What follows are the calculated Young's modulus and lattice parameter a of 9 crystals of the CsCl type. The method was SevenNet-l3i5, and the program was SevenNet 0.13.0.

```
crystal  Young's modulus (GPa)  a (Å)
AlCo                    224.57  2.854
VMn                     137.23  2.875
CoGe                     62.03  2.912
AlRh                    134.33  3.006
AlIr                    119.04  3.017
TiMo                    131.34  3.166
MgAg                     37.07  3.336
PtSn                      3.73  3.380
SrCd                     35.62  4.079
```

Of all the crystals here, AlCo has the highest Young's modulus, at 224.57 GPa. PtSn has the lowest, at 3.73 GPa. As a rule, the Young's modulus is lower where the lattice parameter a is larger. TiMo and CoGe break the pattern. The lattice parameter a of TiMo, 3.166 Å, is larger than the 2.912 Å of CoGe. Even so, its Young's modulus is higher: 131.34 GPa against 62.03 GPa. Crystals that contain aluminium number 3 here. They have a mean Young's modulus of 159.31 GPa, while the others have one of 67.84 GPa. Moving one element down its group yields the series AlCo 224.57 GPa, AlRh 134.33 GPa, AlIr 119.04 GPa. The Young's modulus goes down every time.